**Calculated densities of states near the Fermi level for crystals that contain sulfur**

Below are the densities of states near the Fermi level of 7 crystals that contain sulfur. None of these numbers are measured. They come from WC calculations done in FLEUR MaX-R8.1. Before these calculations, the structures had been relaxed with a different method, r2SCAN. The mean atomic mass column comes from the chemical formula alone, not from the calculations.

| crystal | structure | DOS within 0.2 eV of the Fermi level (states/eV per atom) | mean atomic mass (u) |
|---|---|---|---|
| HgS | rock salt | 0.5 | 116 |
| Cd4SnSe3S2 | R-3m | 0.1 | 87 |
| ZnCu2PbS4 | I-42m | 0.3 | 66 |
| GaInS2 | P4/mmm | 0.4 | 62 |
| Ge3SnS4 | Pmmm | 0.0 | 58 |
| Cu3AsS4 | P-43m | 0.3 | 49 |
| Ni3S2 | R32 | 0.4 | 48 |

The highest density of states near the Fermi level in the table belongs to HgS (0.5 states/eV per atom), and the lowest to Ge3SnS4 (0.0 states/eV per atom). For these crystals, knowing the mean atomic mass does not help much in guessing the density of states near the Fermi level.